Calculated volume per atom and density of crystals of space group P4/mmm

Calculations with PBE in the unnamed plane-wave code yield the volume per atom and density of 11 crystals of space group P4/mmm, which the table collects.

```
crystal	volume per atom (Å³)	density (g/cm³)
Bi2Te5	37.8	6.6
SrO	31.1	2.8
Mg4Br	30.7	1.9
CsPtS	27.1	7.4
InBS3	25.6	2.9
Ta3Ag	17.9	15.1
Rh	16.5	10.4
MoP	15.7	6.7
Si3P	14.5	3.3
MgBe2SO2	13.1	2.3
LiPd2N3	11.7	6.2
```

- The largest volume per atom in the table belongs to Bi2Te5, the smallest volume per atom to LiPd2N3.
- The table shows no clear relation between volume per atom and density.
- The density of a crystal follows from two quantities, the mean atomic mass and the volume per atom, as their quotient. Expressed in u and Å³, this quotient is multiplied by 1.6605 to obtain g/cm³.